**Crystals with the cubic perovskite structure: calculated band gap and volume per atom**

The table below lists the band gap and volume per atom of 12 crystals with the cubic perovskite structure, as calculated with PBE in VASP. The mean atomic mass listed here is derived from the formula, not computed by the workflow.

```
crystal  band gap (eV)  volume per atom (Å³)  mean atomic mass (u)
BaAgF3             0.3                 19.11                  60.4
CaPbO3             0.0                 15.34                  59.1
BaCuF3             0.0                 15.68                  51.6
RbZnF3             3.6                 14.73                  41.6
EuTiO3             0.0                 12.12                  49.6
BaBiO3             0.0                 17.29                  78.9
SrCoO3             0.0                 11.28                  38.9
AlGaO3             0.0                  9.91                  28.9
AlRuO3             0.0                 10.16                  35.2
SrRuSe3            0.0                 24.69                  85.1
CsGeI3             0.7                 43.58                 117.2
BaLiF3             6.7                 13.09                  40.3
```

The largest volume per atom in this set belongs to CsGeI3 (43.58 Å³), and the smallest volume per atom belongs to AlGaO3 (9.91 Å³). The two properties tend to move together: where the mean atomic mass is higher, the volume per atom is usually larger too. Not every pair fits the tendency. The mean atomic mass of CaPbO3 (59.1 u) is higher than that of BaCuF3 (51.6 u), but the volume per atom of CaPbO3, 15.34 Å³, is smaller than the 15.68 Å³ found for BaCuF3. Averaged over the 6 crystals that contain oxygen, the volume per atom is 12.68 Å³. For the rest of the table the mean is 21.81 Å³.